The table below lists the electronic permittivity and density of 6 crystals that contain calcium. All values were calculated with PBE in Quantum ESPRESSO.

```
crystal                    electronic relative permittivity  density (g/cm³)
CaMg3F8 (Immm)                                         2.04              2.9
CaCl2 (fluorite)                                       3.09              2.4
CaV2O6 (C2/m)                                          3.73              2.8
CaTiO3 (cubic perovskite)                              6.19              3.9
CaBi2O4 (Cmcm)                                         7.13              7.8
CaMg2Sb2 (P-3m1)                                      10.65              3.8
```

- In most cases, a higher electronic permittivity goes together with a higher density.
- Comparing CaCl2 with CaMg3F8 shows an exception. The electronic permittivity of CaCl2 is higher (3.09 against 2.04), while its density is lower (2.4 g/cm³ against 2.9 g/cm³).
- The density ranges from 2.4 g/cm³ for CaCl2 to 7.8 g/cm³ for CaBi2O4.
- Taking the 3 crystals that contain oxygen as one group, their mean density is 4.8 g/cm³. The remaining crystals have a mean of 3.0 g/cm³.